Table of band gap, formation energy, mean nearest-neighbour distance and effective electron mass for crystals that contain oxygen

The table below lists the band gap, formation energy, mean nearest-neighbour distance and effective electron mass of 13 crystals that contain oxygen, calculated with PW91 in VASP 6.6.1.

```
crystal     structure  band gap (eV)  formation energy (eV/atom)  mean nearest-neighbour distance (Å)  electron mass (mₑ)
TiCd2SiO6       Fm-3m          0.414                       −2.07                               1.9768               0.200
MgZnSnO4         Imma          0.877                       −1.91                               2.0300               0.213
Cs2Ga2SO3        R-3m          1.897                       −1.57                               2.3243               0.225
TaTlPb2O6       Fm-3m          2.053                       −1.61                               2.2069               0.281
ZrHfSiGeO8       Pmmm          1.343                       −2.69                               1.9396               0.322
TaPb2BiO6       Fm-3m          0.659                       −1.72                               2.2321               0.333
SrTiSnPbO6       Pmmm          2.521                       −2.32                               2.1572               0.394
Cs2Sc2SO3        R-3m          2.992                       −2.51                               2.4634               0.410
BaCaHf2O6      P4/mmm          3.607                       −3.42                               2.2305               0.490
K2ZnS2O6         R-3m          3.762                       −1.62                               1.8567               0.535
Sc2AlGaO6       P-6m2          3.025                       −3.07                               1.9570               0.552
LaYSc2O6       P4/mmm          2.578                       −3.30                               2.1801               0.710
ScAlO3         P4/mbm          2.171                       −3.14                               1.9289               0.812
```

Crystals with a larger band gap tend to have a larger effective electron mass as well. An exception: BaCaHf2O6 has a larger band gap than ScAlO3 (3.607 eV and 2.171 eV), but the effective electron mass of BaCaHf2O6, 0.490 mₑ, is smaller than that of ScAlO3, 0.812 mₑ. Another counterexample follows from the values for Cs2Ga2SO3 and TaPb2BiO6. The band gap is 1.897 eV for Cs2Ga2SO3 and 0.659 eV for TaPb2BiO6, and the effective electron mass is 0.225 mₑ for Cs2Ga2SO3 and 0.333 mₑ for TaPb2BiO6, so Cs2Ga2SO3 has the larger band gap but its effective electron mass is smaller. The largest band gap in the table belongs to K2ZnS2O6, with 3.762 eV. The smallest belongs to TiCd2SiO6, with 0.414 eV.

It is known that PW91 usually gives band gaps smaller than those measured.